**Computed Poisson's ratio, elastic constant C11 and volume per atom for crystals of the Cu3Au type**

Table 1 lists the Poisson's ratio, elastic constant C11 and volume per atom of 8 crystals of the Cu3Au type, calculated at the PBE level with CP2K. From the formula alone, the mean atomic mass is fixed, so it is not a computed result.

```
crystal  Poisson's ratio  C11 (GPa)  mean atomic mass (u)  volume per atom (Å³)
LaIn3              0.267       82.8                   121                 27.86
Mn3Sb              0.274      261.8                    72                 13.95
NbRu3              0.292      385.3                    99                 14.93
LaSn3              0.303       74.2                   124                 28.73
LaPd3              0.312      162.3                   115                 19.24
Pd3Ru              0.313      274.4                   105                 14.99
ScZr3              0.322      109.7                    80                 23.21
Al3Ni              0.355      186.1                    35                 14.16
```

With few exceptions, the volume per atom is smaller where the elastic constant C11 is higher. One departure from this trend involves NbRu3 and Mn3Sb: although the elastic constant C11 of NbRu3 is higher (385.3 GPa versus 261.8 GPa), its volume per atom, 14.93 Å³, is larger than that of Mn3Sb, 13.95 Å³.